**Table of density of states near the Fermi level and maximum zone-centre phonon frequency without LO shift for crystals of two elements**

The table below lists 9 crystals of two elements with their density of states near the Fermi level and maximum zone-centre phonon frequency without LO shift, all calculated with revPBE in VASP.

```
crystal	DOS within 0.2 eV of the Fermi level (states/eV per atom)	max. phonon at Γ, no LO shift (cm⁻¹)
WMo (CsCl type)	0.521	175.9
NbGe2 (I4/mmm)	0.323	209.8
TaMo (CsCl type)	0.652	217.7
TiMo (CsCl type)	1.821	233.0
AlAg (WC type)	0.252	238.6
LiMg (CsCl type)	0.424	312.0
Pt2Si (I4/mmm)	0.255	316.2
MgB2 (P6/mmm)	0.236	680.6
ZrB2 (P6/mmm)	0.105	761.5
```

The highest density of states near the Fermi level in the table belongs to TiMo (1.821 states/eV per atom). The lowest density of states near the Fermi level belongs to ZrB2 (0.105 states/eV per atom). Crystals with a higher density of states near the Fermi level mostly have a lower maximum zone-centre phonon frequency without LO shift, although this is a tendency rather than a strict rule. Compare TiMo with WMo. Although the density of states near the Fermi level of TiMo (1.821 states/eV per atom) is higher than that of WMo (0.521 states/eV per atom), the maximum zone-centre phonon frequency without LO shift of TiMo (233.0 cm⁻¹) is higher than that of WMo (175.9 cm⁻¹). For the 3 crystals that contain molybdenum, the mean density of states near the Fermi level comes to 0.998 states/eV per atom. The remaining crystals average 0.266 states/eV per atom.